# Calculated mean nearest-neighbour distance, density, formation energy and lattice parameter b for crystals of space group P2/m that contain sulfur

For 10 crystals of space group P2/m that contain sulfur I calculated the mean nearest-neighbour distance, density, formation energy and lattice parameter b with SevenNet-l3i5, using SevenNet 0.13.0, and collected the results below.

| crystal | mean nearest-neighbour distance (Å) | density (g/cm³) | formation energy (eV/atom) | b (Å) |
|---|---|---|---|---|
| Sc4S3O3 | 2.2584 | 3.4 | -2.42 | 3.36 |
| CsLuSeS | 2.9566 | 5.8 | -1.75 | 4.11 |
| MgSnPb4S6 | 2.8362 | 6.4 | -0.64 | 4.13 |
| Bi4S3O3 | 2.5320 | 7.8 | -0.57 | 3.80 |
| Pb6Se5S | 3.0752 | 7.8 | -0.56 | 4.37 |
| Cd6Se5S | 2.8230 | 6.5 | -0.48 | 4.04 |
| FeRuS4 | 2.2268 | 5.5 | -0.48 | 3.49 |
| ZnHgPb6S8 | 2.6624 | 6.7 | -0.47 | 4.29 |
| Sn6Se5S | 2.9907 | 5.8 | -0.43 | 4.26 |
| NiCuSe2S2 | 2.2909 | 5.5 | -0.15 | 3.73 |

As a rule, though with exceptions, the density is higher where the lattice parameter b is larger. Compare Sn6Se5S and Bi4S3O3: Sn6Se5S has a lattice parameter b of 4.26 Å and Bi4S3O3 one of 3.80 Å, so Sn6Se5S has the larger lattice parameter b. Its density is lower, though: 5.8 g/cm³ for Sn6Se5S, 7.8 g/cm³ for Bi4S3O3.